The table gives longitudinal speed of sound and minimum optical phonon frequency for 8 crystals of four elements, calculated with PBE in the unnamed code.

```
crystal	longitudinal speed of sound (km/s)	min. optical phonon at Γ (cm⁻¹)
ScAlGa4N6 (Cm)	7.5	146
Al4SbAs2P (Pmm2)	5.7	69
CdHgTeS (P-4m2)	3.1	16
YSc2In2N5 (Immm)	7.1	93
BaMnBiSb (I4/mmm)	3.1	15
AlGaBAs3 (P3m1)	5.6	60
SrHf2SnO6 (Pmm2)	5.2	49
ScZnTlO4 (R3m)	5.3	67
```

Crystals with a higher longitudinal speed of sound mostly have a higher minimum optical phonon frequency as well. An exception is AlGaBAs3. Its longitudinal speed of sound, 5.6 km/s, is higher than that of ScZnTlO4, 5.3 km/s, but its minimum optical phonon frequency, 60 cm⁻¹, is lower than the 67 cm⁻¹ of ScZnTlO4. Mean minimum optical phonon frequency: 102 cm⁻¹ for the 3 crystals that contain scandium, 42 cm⁻¹ for the others. Of all entries, ScAlGa4N6 has the highest minimum optical phonon frequency (146 cm⁻¹) and BaMnBiSb the lowest (15 cm⁻¹).